# Table of band gaps for crystals that contain caesium

The table below lists the band gaps of 13 crystals that contain caesium, calculated with WC in Elk. The crystal structures were relaxed beforehand with PBE, a different method from the one used for these calculations. Unlike the other columns, the mean atomic mass comes straight from the formula and not from the calculations.

```
crystal            structure  mean atomic mass (u)  band gap (eV)
CsPbI2Cl                Pmmm                125.87          2.295
CsCaBr3     cubic perovskite                 82.54          4.256
CsPbF3      cubic perovskite                 79.42          2.881
CsPbBr3     cubic perovskite                115.96          1.676
Cs2SnBr6               Fm-3m                 95.99          1.410
CsLiBrCl                 R3m                 63.80          4.116
Cs2SnI6                Fm-3m                127.33          0.198
CsAu               CsCl type                164.94          1.041
CsSnI2Cl                Pmmm                108.17          1.641
CsCaCl3     cubic perovskite                 55.87          5.208
CsPbF3                I4/mcm                 79.42          3.058
CsCaBrCl2             P4/mmm                 64.76          4.798
Cs2InAgCl6             Fm-3m                 70.12          0.877
```

The largest band gap in the table belongs to CsCaCl3 and the smallest band gap to Cs2SnI6. In most cases, the crystals whose mean atomic mass is higher are those whose band gap is smaller. One exception is CsPbI2Cl, whose mean atomic mass of 125.87 u is higher than the 70.12 u of Cs2InAgCl6, whilst its band gap, 2.295 eV, is larger than 0.877 eV. With WC, calculated band gaps tend to come out smaller than the measured values.